Computed band gap and electronic permittivity of selected crystals that contain titanium

Calculations with PBE+U in the unnamed code supplied the band gap and electronic permittivity shown below for 6 crystals that contain titanium. The geometries were taken from an earlier relaxation with PBEsol. The mean atomic mass requires no calculation beyond the formula itself.

```
crystal  structure  band gap (eV)  electronic relative permittivity  mean atomic mass (u)
CaTiO3        P4mm            2.8                               5.1                 27.19
SrTiO3        P4mm            2.4                               5.6                 36.70
HfTi3O8       Amm2            3.2                               5.6                 37.51
BaTiO3        P4mm            2.3                               5.6                 46.64
TiGeO3        P4mm            1.8                               5.9                 33.70
PbTiO3        P4mm            2.3                               6.7                 60.61
```

Of the crystals listed, HfTi3O8 has the largest band gap, at 3.2 eV, and TiGeO3 the smallest, at 1.8 eV. As a rule, though not without exceptions, the crystals whose electronic permittivity is higher have the smaller band gap.

The tendency does not hold for HfTi3O8 and CaTiO3. With an electronic permittivity of 5.6, HfTi3O8 exceeds CaTiO3 (5.1), while its band gap of 3.2 eV is larger than the 2.8 eV of CaTiO3. In the series CaTiO3 2.8 eV, SrTiO3 2.4 eV, BaTiO3 2.3 eV, only one element changes, moving down a group, and the band gap falls at each step.